This table contains 9 crystals that contain zirconium. Their band gaps were not taken from experiment but calculated with optB88-vdW in SIESTA. Prior to these calculations, all structures were relaxed with PBE+D3(BJ). No calculation is required for the mean atomic mass, which is fixed by the formula.

```
crystal,structure,mean atomic mass (u),band gap (eV)
ZrTiSe2S2,P-3m1,60,0.00
ZrHfCl8,P-1,55,3.49
ZrHfSe2S2,P3m1,82,0.49
ZrPtSe4,P-3m1,100,0.00
ZrSeS,P3m1,67,0.44
Zr3HfS8,P-3m1,59,0.64
ZrSn4Se2S8,P3m1,65,0.59
ZrHfVTe6,P3m1,121,0.00
ZrHfSnS6,P3m1,65,0.72
```

A tendency is seen for the mean atomic mass to be lower where the band gap is larger. One deviation is found for ZrHfSe2S2 and ZrTiSe2S2. The band gap is 0.49 eV for ZrHfSe2S2 and 0.00 eV for ZrTiSe2S2, while the mean atomic mass is 82 u and 60 u, so the mean atomic mass of ZrHfSe2S2 is higher despite its larger band gap.